# Mean nearest-neighbour distance, lattice parameter c and maximum zone-centre phonon frequency without LO shift of crystals of the CdI2 type: calculated values

The mean nearest-neighbour distance, lattice parameter c and maximum zone-centre phonon frequency without LO shift of 16 crystals of the CdI2 type are given below. These values come from calculations with PET-OMAD-S in UPET.

```
crystal,mean nearest-neighbour distance (Å),c (Å),"max. phonon at Γ, no LO shift (cm⁻¹)"
In2Au,2.817,6.30,148.23
Ag2Au,2.853,7.04,161.16
HfTe2,2.865,6.66,184.18
Nb2Mo,2.762,2.83,186.55
AuPd2,2.761,6.83,195.56
BaGe2,2.817,5.28,213.60
NbW2,2.758,2.76,220.87
NbMo2,2.735,2.77,225.03
IrRu2,2.646,6.57,235.12
Cu2Au,2.548,6.27,235.73
NaGe2,2.690,5.02,244.40
Al2Ga,2.832,6.90,277.14
MnCo2,2.397,5.94,320.22
LiAu2,2.677,6.80,421.39
Sc2C,2.257,5.63,480.95
Ti2O,2.109,4.72,514.22
```

Of all the crystals, HfTe2 has the largest mean nearest-neighbour distance, with 2.865 Å. At the other end stands Ti2O, with 2.109 Å. A tendency appears when we sort by the mean nearest-neighbour distance. As the mean nearest-neighbour distance becomes larger, the maximum zone-centre phonon frequency without LO shift mostly becomes lower. An exception to the trend: Al2Ga has a larger mean nearest-neighbour distance than NbW2 (2.832 Å against 2.758 Å), but a higher maximum zone-centre phonon frequency without LO shift (277.14 cm⁻¹ against 220.87 cm⁻¹). The mean nearest-neighbour distance hardly separates NaGe2 from LiAu2: 2.690 Å against 2.677 Å. The maximum zone-centre phonon frequency without LO shift separates them clearly: 244.40 cm⁻¹ against 421.39 cm⁻¹.